The table lists the volume per atom and formation energy of 8 crystals of two elements, calculated with PET-OMat-S in UPET.

```
crystal               volume per atom (Å³)  formation energy (eV/atom)
AsTe3 (R3m)                           29.1                       0.114
Ge3Sn (C2/m)                          27.1                       0.055
Ta2Si (CdI2 type)                     17.8                       0.006
Ta2Ni (antifluorite)                  17.5                       0.343
Ti3Ir (Pm-3n)                         15.8                      -0.606
Cu3Pb (I4/mmm)                        15.7                       0.251
Co3Ru4 (R-3m)                         12.7                       0.194
FeCo (Imma)                           11.4                      -0.038
```

Of all entries, AsTe3 has the largest volume per atom, at 29.1 Å³, and FeCo the smallest, at 11.4 Å³. The volume per atom and the formation energy appear to be unrelated for the crystals listed here. Ti3Ir and Cu3Pb have nearly the same volume per atom (15.8 Å³ and 15.7 Å³), but clearly different values of the formation energy (-0.606 eV/atom and 0.251 eV/atom).